For 12 crystals with the Heusler structure, the Fermi velocity and net spin moment per atom were calculated with LDA, using CP2K. The results are given in the following table.

| crystal | mean Fermi velocity (×10⁵ m/s) | net moment per atom (μB) |
|---|---|---|
| MnNi2Sn | 4.538 | 1.002 |
| CrCo2Ge | 1.207 | 0.000 |
| MnFe2Si | 1.401 | 0.750 |
| VFe2Si | 1.699 | 0.190 |
| TiCo2Sn | 2.584 | 0.471 |
| MnNi2P | 3.991 | 0.968 |
| MnNi2Ge | 4.144 | 0.959 |
| MnCo2Si | 5.389 | 1.250 |
| Mg2MnIn | 6.146 | 0.976 |
| MnNi2Sb | 4.593 | 0.979 |
| VAlCo2 | 2.281 | 0.480 |
| MnCo2Ge | 5.210 | 1.250 |

The data show that a higher Fermi velocity is usually found alongside a larger net spin moment per atom. One departure from this concerns MnNi2Sn and Mg2MnIn. Although the net spin moment per atom of MnNi2Sn is larger, at 1.002 μB against 0.976 μB, its Fermi velocity is lower, at 4.538 ×10⁵ m/s against 6.146 ×10⁵ m/s. The net spin moment per atom of MnNi2Ge is 0.959 μB and that of Mg2MnIn is 0.976 μB, almost equal. Their Fermi velocity, however, differs clearly: 4.144 ×10⁵ m/s against 6.146 ×10⁵ m/s.